Progress table: minimum optical phonon frequency and density of crystals that contain lutetium

This report covers 13 crystals that contain lutetium. For each of them I calculated the minimum optical phonon frequency and density with SevenNet-l3i5 in SevenNet 0.13.0, and the table gives the values.

```
crystal	min. optical phonon at Γ (cm⁻¹)	density (g/cm³)
LaLuGa2S6 (P4/mmm)	-154	5.190
LuTaO4 (Pmn2_1)	20	5.452
LuMg2TaO6 (P4/mmm)	-292	6.144
La2LuScO6 (P-6m2)	68	6.261
Lu2YScO6 (P4/mmm)	-286	6.555
Lu3In2P5 (C2/m)	50	7.120
LuScAlBiO6 (R3)	110	7.394
LuYO3 (P3m1)	112	7.770
Lu3AlO6 (Pm)	-216	8.242
Lu2YBiO6 (P4/mmm)	-228	8.315
Lu2TaNbO8 (C2)	98	8.625
Lu2MgO4 (I4/mmm)	-149	8.858
Lu2Zn4CoPb4 (Pmm2)	27	10.297
```

The values of density do not follow the minimum optical phonon frequency in any obvious way. The density ranges from 5.190 g/cm³ for LaLuGa2S6 to 10.297 g/cm³ for Lu2Zn4CoPb4.

In the table of phonon frequencies, I list imaginary frequencies as negative numbers. A negative entry therefore means that the structure is not stable in this form. I should add that these calculations say nothing about whether every one of these crystals can be made. Some exist only on paper.